# Minimum direct gap and volume per atom of crystals of space group Cmce

We ran r2SCAN+D3(BJ) calculations in VASP for 7 crystals of space group Cmce, and the table gives their minimum direct gap and volume per atom. Unlike the other columns, the mean atomic mass comes from the formula and was not calculated.

<table>
<tr><th>crystal</th><th>minimum direct gap (eV)</th><th>volume per atom (Å³)</th><th>mean atomic mass (u)</th></tr>
<tr><td>I</td><td>1.33</td><td>41.541</td><td>127</td></tr>
<tr><td>Br</td><td>1.67</td><td>31.145</td><td>80</td></tr>
<tr><td>SnO</td><td>2.06</td><td>17.710</td><td>67</td></tr>
<tr><td>Se2C</td><td>2.33</td><td>28.841</td><td>57</td></tr>
<tr><td>BaS2</td><td>2.36</td><td>30.060</td><td>67</td></tr>
<tr><td>Cl</td><td>2.72</td><td>26.160</td><td>35</td></tr>
<tr><td>CO2</td><td>7.77</td><td>13.566</td><td>15</td></tr>
</table>

CO2 tops the table in minimum direct gap with 7.77 eV, while I comes last with 1.33 eV. There is a tendency for the minimum direct gap to be smaller in crystals whose mean atomic mass is higher. BaS2 and Se2C go against this. The mean atomic mass is 67 u for BaS2 and 57 u for Se2C, while the minimum direct gap is 2.36 eV for BaS2 and 2.33 eV for Se2C, so BaS2 has the larger minimum direct gap despite its higher mean atomic mass.